### Results for chlorine-doped crystals that contain selenium: maximum gap near the Fermi level and substitution energy

The table below lists the maximum gap near the Fermi level and substitution energy of 13 chlorine-doped crystals that contain selenium, all calculated with r2SCAN+D3(BJ) in VASP 6.6.1.

| crystal | crystal structure | defect | max. gap near the Fermi level (eV) | substitution energy (eV) |
|---|---|---|---|---|
| HfSeS | P3m1 | Cl-doped, cell of 27 atoms | 1.16 | -0.49 |
| ZrHf2SeS5 | P3m1 | Cl-doped, cell of 36 atoms | 1.11 | -0.46 |
| ZrHf2Se4S2 | Cm | Cl-doped, cell of 27 atoms | 1.01 | -0.58 |
| HfSe2 | CdI2 type | Cl-doped, cell of 27 atoms | 0.92 | -0.40 |
| ZrHfSe2S2 | P-3m1 | Cl-doped, cell of 24 atoms | 0.87 | -0.40 |
| MoSeS | P-6m2 | Cl-doped, cell of 24 atoms | 0.75 | 0.62 |
| W2Mo2Se3S5 | P3m1 | Cl-doped, cell of 36 atoms | 0.75 | 1.58 |
| Sn2Se3S | P2/m | Cl-doped, cell of 24 atoms | 0.69 | -0.41 |
| Mo2TeSe3 | P-6m2 | Cl-doped, cell of 36 atoms | 0.60 | -0.26 |
| Bi2Se3 | R-3m | Cl-doped, cell of 35 atoms | 0.54 | -0.20 |
| HfSnSe3S | P3m1 | Cl-doped, cell of 24 atoms | 0.48 | -0.23 |
| W4SeS7 | P3m1 | Cl-doped, cell of 36 atoms | 0.44 | 1.65 |
| BiSb3Te5Se | R3m | Cl-doped, cell of 40 atoms | 0.37 | -0.17 |

There is a rough trend that the substitution energy is lower where the maximum gap near the Fermi level is larger. Cl-doped W2Mo2Se3S5 and Cl-doped HfSnSe3S go the other way. Although the maximum gap near the Fermi level of Cl-doped W2Mo2Se3S5 (0.75 eV) is larger than that of Cl-doped HfSnSe3S (0.48 eV), the substitution energy of Cl-doped W2Mo2Se3S5 (1.58 eV) is higher than that of Cl-doped HfSnSe3S (-0.23 eV). Cl-doped MoSeS and Cl-doped Mo2TeSe3 are a further case. With a maximum gap near the Fermi level of 0.75 eV against 0.60 eV, Cl-doped MoSeS has the larger maximum gap near the Fermi level, and still its substitution energy is higher: 0.62 eV for Cl-doped MoSeS, -0.26 eV for Cl-doped Mo2TeSe3. Of all crystals in the table, Cl-doped W4SeS7 has the highest substitution energy (1.65 eV) and Cl-doped ZrHf2Se4S2 the lowest substitution energy (-0.58 eV). Crystals that contain hafnium (6 of them) have a mean substitution energy of -0.43 eV, compared with 0.40 eV for the others. The defect energies refer to neutral defects, with atoms taken from or given to the pure elements.